# The density, mean nearest-neighbour distance and formation energy of crystals of space group P3m1

For 16 crystals of space group P3m1, the density, mean nearest-neighbour distance and formation energy were calculated with PBEsol, using VASP. The results are collected in the table that follows. The column for mean atomic mass stands apart from the others, since it is obtained from the formula alone.

| crystal | density (g/cm³) | mean atomic mass (u) | mean nearest-neighbour distance (Å) | formation energy (eV/atom) |
|---|---|---|---|---|
| ScGaBN3 | 4.4 | 27.9 | 1.78 | -0.7296 |
| SiGe | 3.9 | 50.4 | 2.38 | 0.0177 |
| In3BN4 | 6.5 | 51.4 | 1.93 | 0.1264 |
| Mn2Fe3Co | 9.3 | 56.1 | 2.37 | -0.0132 |
| Co8NiRu | 9.8 | 63.1 | 2.43 | 0.0591 |
| Si2Ge3Sn | 4.6 | 65.5 | 2.43 | 0.0782 |
| Cu6TeSe3S2 | 6.0 | 67.5 | 2.34 | -0.1023 |
| CoNiRu2 | 11.0 | 79.9 | 2.49 | 0.1179 |
| Mg3Hg5SeS7 | 5.8 | 86.2 | 2.50 | -0.6309 |
| AlCuTe2 | 5.3 | 86.4 | 2.55 | -0.2145 |
| AlGa7Sb8 | 5.4 | 93.1 | 2.65 | -0.1058 |
| Zn3Hg3Se5S | 6.8 | 102.1 | 2.50 | -0.4028 |
| SiSn7 | 5.4 | 107.4 | 2.74 | 0.0732 |
| MgHgTe2 | 5.9 | 120.0 | 2.80 | -0.4694 |
| In3Ni2Au3Pd4 | 12.9 | 123.2 | 2.65 | -0.2387 |
| CdHg2Te2Se | 7.2 | 141.3 | 2.73 | -0.2275 |

Read row by row, the table suggests that the mean atomic mass mostly follows the mean nearest-neighbour distance upward. The tendency does not hold everywhere. For SiGe, the mean nearest-neighbour distance is 2.38 Å, above the 2.34 Å of Cu6TeSe3S2, but the mean atomic mass of SiGe, 50.4 u, is lower than that of Cu6TeSe3S2, 67.5 u. Of all the entries, MgHgTe2 shows the largest mean nearest-neighbour distance and ScGaBN3 the smallest: 2.80 Å against 1.78 Å.